Calculated density and mean nearest-neighbour distance are tabulated for 18 crystals that contain lanthanum. Calculations were done with PET-MAD-S 1.6 in UPET 0.3.1. Mean atomic masses are taken from the formulas, not from the calculations.

| crystal | structure | mean atomic mass (u) | density (g/cm³) | mean nearest-neighbour distance (Å) |
|---|---|---|---|---|
| LaIn | CsCl type | 126.86 | 6.9 | 3.41 |
| LaPd2Sn | P4/mmm | 117.61 | 9.1 | 3.04 |
| La2ZnGaAg4 | R-3m | 105.55 | 8.1 | 2.89 |
| Cs2LiLaCl6 | Fm-3m | 62.44 | 3.4 | 2.84 |
| LaNi | Cmcm | 98.80 | 7.4 | 2.80 |
| NaCaLaCl6 | P312 | 46.08 | 2.7 | 2.77 |
| LiLaNi | P-62m | 68.18 | 5.6 | 2.77 |
| LaPt2GePb | Pmm2 | 161.78 | 12.3 | 2.73 |
| LaYGa4Pt4 | P4mm | 128.70 | 11.3 | 2.64 |
| LaPd3Se4 | Pm-3n | 96.76 | 7.3 | 2.57 |
| La2SeNF | C2/m | 77.96 | 5.8 | 2.54 |
| La2ZrS2N2 | P-6m2 | 65.88 | 5.3 | 2.50 |
| LaRu4P12 | Im-3 | 53.82 | 5.7 | 2.36 |
| LaScInN3 | I4mm | 56.78 | 6.5 | 2.22 |
| NaLaZr2O6 | P4/mmm | 44.03 | 5.2 | 2.22 |
| KLaTi2O6 | P4/mmm | 36.97 | 5.2 | 2.11 |
| NaLaTi2O6 | P4/mmm | 35.36 | 5.0 | 2.08 |
| LaNb2AgO7 | I-4m2 | 49.51 | 5.6 | 2.03 |

A larger mean nearest-neighbour distance mostly goes with a higher mean atomic mass here. Compare Cs2LiLaCl6 (mean nearest-neighbour distance 2.84 Å, mean atomic mass 62.44 u) with LaYGa4Pt4 (mean nearest-neighbour distance 2.64 Å, mean atomic mass 128.70 u). Cs2LiLaCl6 has the larger mean nearest-neighbour distance, yet the lower mean atomic mass. LaIn has the largest mean nearest-neighbour distance in the table, at 3.41 Å. LaNb2AgO7 has the smallest, at 2.03 Å. The mean nearest-neighbour distance of LaNi (2.80 Å) is close to that of NaCaLaCl6 (2.77 Å). Their mean atomic mass, however, is 98.80 u and 46.08 u respectively.